We used LAMMPS 22 Jul 2025 with Tersoff to calculate the outward shift of the neighbours and maximum shift of a host atom of 8 point defects in crystals that contain silicon. The table shows the values.

| crystal | crystal structure | defect | mean outward shift of neighbours (Å) | max. shift of a host atom (Å) |
|---|---|---|---|---|
| SiO2 | P3_221 | O vacancy, cell of 26 atoms | −0.3 | 0.540 |
| SiC | R3m | C vacancy (site 5 of 5), cell of 39 atoms | −0.1 | 0.355 |
| Si7Ge5 | Cm | Si vacancy (site 5 of 7), cell of 35 atoms | 0.2 | 0.267 |
| Si15Ge | Amm2 | Si vacancy (site 3 of 8), cell of 31 atoms | 0.2 | 0.208 |
| Si5Ge3 | Cmm2 | Ge vacancy (next to 1 Ge and 3 Si), cell of 31 atoms | 0.2 | 0.202 |
| SiGe3 | Imm2 | Ge vacancy (next to 4 Ge), cell of 31 atoms | 0.1 | 0.105 |
| Si5Ge | P-3m1 | Ge-on-Si antisite (site 1 of 5), cell of 48 atoms | 0.0 | 0.038 |
| Si3Ge | Cmcm | Si-on-Ge antisite, +2.4% biaxial strain in the (010) plane, cell of 32 atoms | 0.0 | 0.037 |

The outward shift of the neighbours and the maximum shift of a host atom show no clear relation in this table. The maximum shift of a host atom is largest for the O vacancy in SiO2 and smallest for the Si-on-Ge antisite in Si3Ge.